**Crystals that contain cadmium: elastic constant C13, shear modulus and transverse speed of sound**

This table records the elastic constant C13, shear modulus and transverse speed of sound obtained for 15 crystals that contain cadmium. All values were calculated with PBE in the unnamed plane-wave code.

```
crystal	structure	C13 (GPa)	shear modulus (GPa)	transverse speed of sound (km/s)
Cd6TeSe5	P3m1	29.2	13.84	1.604
Cd3Hg2Se2S3	R3m	33.0	15.52	1.619
CdPb2Te2Se	P-3m1	33.2	17.35	1.509
ZnCd3Se3S	R3m	32.3	17.97	1.870
Zn3Cd2Te3Se2	R3m	26.6	18.51	1.853
ZnCd2Se2S	I-4m2	43.7	19.19	1.951
Zn2CdHgS4	P3m1	38.7	22.23	2.083
CaCdPF	P4/nmm	35.3	22.26	2.236
MgCd2O3	P3m1	72.6	23.99	2.110
Cd2PbSe2S	P-3m1	43.2	24.51	1.871
Cd2SnSe3	P-3m1	41.4	24.73	1.959
ZnCdO2	R3m	79.2	25.50	2.058
Be2CdHgS4	P3m1	42.1	27.55	2.398
Ti2CdGeO6	R3	73.9	30.83	2.487
Cd2GeSnO6	R3	90.8	74.95	3.227
```

At 74.95 GPa, Cd2GeSnO6 showed the highest shear modulus of the table. Cd6TeSe5 showed the lowest shear modulus, at 13.84 GPa. As a tendency, the transverse speed of sound was higher for crystals with a higher shear modulus. Against this tendency, the transverse speed of sound of Cd2PbSe2S (1.871 km/s) was lower than that of Zn2CdHgS4 (2.083 km/s), even though its shear modulus was higher (24.51 GPa against 22.23 GPa). Another exception was found for Cd2SnSe3 and CaCdPF. The shear modulus of Cd2SnSe3, 24.73 GPa, was higher than that of CaCdPF, 22.26 GPa, but the transverse speed of sound of Cd2SnSe3, 1.959 km/s, was lower than that of CaCdPF, 2.236 km/s. Averaged over the 4 crystals that contain oxygen, the shear modulus was 38.82 GPa. For the remaining crystals the mean was 20.33 GPa.